**Films with (001) faces and their work function and density of states near the Fermi level**

I ran r2SCAN calculations in GPAW 26.7.0 for 8 films with (001) faces. The table gives their work function and density of states near the Fermi level. The crystal structures had been relaxed beforehand with PBEsol, a different method from the one used here.

| crystal | crystal structure | film | work function (eV) | DOS within 0.2 eV of the Fermi level (states/eV per atom) |
|---|---|---|---|---|
| YS(001) | – | 11 Å, Y at the surface | 2.23 | 0.494 |
| W2Mo(001) | – | 14 Å, W at the surface | 4.09 | 0.735 |
| NbGe2(001) | I4/mmm | 8.5 Å | 4.22 | 0.356 |
| MgAl2Cu(001) | Cmcm | 10.6 Å | 4.25 | 0.416 |
| GaRu2Bi(001) | P2_1 | 10.1 Å | 4.27 | 0.925 |
| Si(001) | I4_1/amd | 22.4 Å | 4.43 | 0.343 |
| NiPd2IrGe2(001) | P-4m2 | 19.1 Å | 4.71 | 0.403 |
| Au5Pd3Pt2(001) | – | 12 Å, Pt at the surface | 5.54 | 0.739 |

In this set, the work function doesn't follow the density of states near the Fermi level in any clear direction.